Below are 14 crystals of three elements. For each one the table gives the bulk modulus, longitudinal speed of sound and transverse speed of sound, as calculated with SOGGA in VASP.

```
crystal                bulk modulus (GPa)  longitudinal speed of sound (km/s)  transverse speed of sound (km/s)
AgInTe2 (I-42d)                      46.2                               3.277                              1.54
InAgSe2 (I-42d)                      55.9                               3.565                              1.54
CaCuBi (Pnma)                        57.0                               3.638                              2.07
Lu4SeS3 (Pm-3m)                     110.5                               4.233                              2.16
CaCuBi (half-Heusler)                55.9                               3.740                              2.19
CaCuBi (P6_3mc)                      56.3                               3.727                              2.21
Mg3BeSe4 (P-43m)                     55.1                               4.788                              2.34
Ga6As5N (P31m)                       82.4                               5.080                              2.87
MgBe3Se4 (P-43m)                     70.6                               5.351                              2.88
LaScO3 (P-6m2)                      117.5                               6.300                              2.99
AgSi2P3 (Cm)                         98.3                               6.340                              3.25
Ti2Co3Ir3 (R-3m)                    287.6                               5.941                              3.31
CuSi2P3 (Imm2)                      108.2                               7.329                              4.02
YAl3O6 (R3)                         198.9                               8.612                              4.83
```

For bulk modulus, the extremes are Ti2Co3Ir3 (287.6 GPa), with the highest value, and AgInTe2 (46.2 GPa), with the lowest value. In most cases, the crystals with a higher longitudinal speed of sound also show a higher bulk modulus.

Counterexample: Mg3BeSe4, longitudinal speed of sound 4.788 km/s, bulk modulus 55.1 GPa, against CaCuBi (Pnma), longitudinal speed of sound 3.638 km/s, bulk modulus 57.0 GPa. The longitudinal speed of sound is higher for Mg3BeSe4, the bulk modulus lower. MgBe3Se4 also breaks the pattern relative to Lu4SeS3. With 5.351 km/s, its longitudinal speed of sound is higher than the 4.233 km/s of Lu4SeS3, while its bulk modulus is lower, at 70.6 GPa compared with 110.5 GPa.